The maximum gap near the Fermi level and substitution energy of 13 gallium-doped crystals are collected here. Each value is the result of a calculation with PBEsol in VASP.

| crystal | crystal structure | defect | max. gap near the Fermi level (eV) | substitution energy (eV) |
|---|---|---|---|---|
| TiO2 | Fd-3m | Ga-doped, cell of 24 atoms | 3.4 | 6.15 |
| CaSiSnO5 | C2/c | Ga-doped, cell of 32 atoms | 3.2 | 5.39 |
| BN | zinc blende | Ga-doped, cell of 54 atoms | 4.1 | 4.82 |
| ScAlO3 | Pnma | Ga-doped, cell of 40 atoms | 4.2 | 4.76 |
| Zn3P2S8 | P-4n2 | Ga-doped, cell of 26 atoms | 1.4 | 1.62 |
| CaGeN2 | I-42d | Ga-doped, cell of 32 atoms | 2.7 | 1.42 |
| Mg2ZnO3 | P-3m1 | Ga-doped, cell of 24 atoms | 2.6 | 1.37 |
| Si2PbC3 | P3m1 | Ga-doped, cell of 36 atoms | 0.2 | 1.17 |
| Si2GeN4 | P2_1/m | Ga-doped, cell of 28 atoms | 3.4 | 1.01 |
| MgSnO2 | P2_1/m | Ga-doped, cell of 32 atoms | 0.5 | 0.73 |
| MgCdS2 | R-3m | Ga-doped, cell of 28 atoms | 1.0 | 0.59 |
| MgCoGeO4 | Imma | Ga-doped, cell of 28 atoms | 0.6 | -0.23 |
| ZnCu2GeS4 | I-42m | Ga-doped, cell of 40 atoms | 0.5 | -0.72 |

Ga-doped TiO2 has the highest substitution energy in the table, 6.15 eV. The lowest substitution energy belongs to Ga-doped ZnCu2GeS4, at -0.72 eV. There is a broad trend in the table. A larger maximum gap near the Fermi level tends to go with a higher substitution energy, though not in every case. Not every crystal fits. Ga-doped Si2GeN4 has the larger maximum gap near the Fermi level (3.4 eV, against 1.4 eV for Ga-doped Zn3P2S8) but the lower substitution energy (1.01 eV, against 1.62 eV). The tendency also fails for Ga-doped MgCdS2 and Ga-doped Si2PbC3. With 1.0 eV against 0.2 eV, Ga-doped MgCdS2 has the larger maximum gap near the Fermi level, but its substitution energy is lower: 0.59 eV compared with 1.17 eV for Ga-doped Si2PbC3. Of the crystals listed, 4 contain germanium. Their mean substitution energy is 0.37 eV, while the remaining crystals average 2.96 eV.

Each defect is neutral, and its energy assumes that atoms are exchanged with the pure elements.